### Computed values of volume per atom and effective hole mass for crystals of space group Imm2

The table below lists the volume per atom and effective hole mass of 7 crystals of space group Imm2, as calculated with PBEsol in the unnamed code.

\begin{tabular}{lrr}
\hline
crystal & volume per atom (Å³) & hole mass (mₑ) \\
\hline
Al3In2As5 & 24.8 & 0.357 \\
Lu2Sc2Ga2InN7 & 11.5 & 0.427 \\
Y2Sc2Ga2InN7 & 11.8 & 0.450 \\
Y3AlInN5 & 13.0 & 0.513 \\
Sr2CdWO6 & 13.9 & 0.704 \\
Mg2Cd2SiSnO8 & 11.7 & 1.168 \\
Cs5RbO6 & 24.7 & 1.668 \\
\hline
\end{tabular}

The volume per atom ranges from 11.5 Å³ for Lu2Sc2Ga2InN7 to 24.8 Å³ for Al3In2As5. The effective hole mass and the volume per atom show no evident connection across these crystals. Splitting the table into the 3 crystals that contain nitrogen and the remainder gives mean volumes per atom of 12.1 Å³ and 18.8 Å³, respectively. Whether each of these crystals can actually be made is not settled by such calculations, and some are known only on paper.